For 18 crystals of space group Immm that contain selenium, we calculated the density, mean nearest-neighbour distance and lattice parameter b with PET-OMAD-S, using UPET 0.3.1, and collect the results here.

| crystal | density (g/cm³) | mean nearest-neighbour distance (Å) | b (Å) |
|---|---|---|---|
| Rb6Te2Se | 3.318 | 3.51 | 8.2860 |
| Rb6TeSe2 | 3.313 | 3.47 | 8.1361 |
| Pb3Te2Se | 8.319 | 3.12 | 6.3521 |
| Pb3TeSe2 | 8.334 | 3.06 | 6.2458 |
| Pb3Se2S | 8.161 | 2.99 | 6.0424 |
| Sn3TeSe2 | 6.365 | 2.98 | 6.0883 |
| HgPb2TeSe2 | 8.934 | 2.98 | 5.9995 |
| CdPb2TeSe2 | 8.102 | 2.96 | 6.0454 |
| La2YSe3 | 6.493 | 2.92 | 5.9232 |
| Sn3Se2S | 5.952 | 2.91 | 5.8839 |
| ZnPb2TeSe2 | 8.089 | 2.86 | 5.9617 |
| LaY2Se3 | 6.284 | 2.85 | 5.8220 |
| K2PdSe2 | 4.318 | 2.82 | 7.2611 |
| Cd3TeSe2 | 7.206 | 2.81 | 5.7816 |
| MgHg2Se3 | 8.280 | 2.76 | 5.5511 |
| Cd3Se2S | 6.796 | 2.75 | 5.5639 |
| MgZn2Se3 | 5.715 | 2.63 | 5.3429 |
| Zn2HgSe3 | 7.906 | 2.62 | 5.4160 |

Of all entries, Rb6Te2Se has the largest lattice parameter b, at 8.2860 Å, and MgZn2Se3 the smallest, at 5.3429 Å. Crystals with a larger mean nearest-neighbour distance tend to have a larger lattice parameter b as well. HgPb2TeSe2 runs against this trend: its mean nearest-neighbour distance is larger than that of K2PdSe2 (2.98 Å against 2.82 Å), yet its lattice parameter b, at 5.9995 Å, is smaller than the 7.2611 Å of K2PdSe2.

Some of these crystals exist only on paper, and calculations like these cannot tell which ones can be made.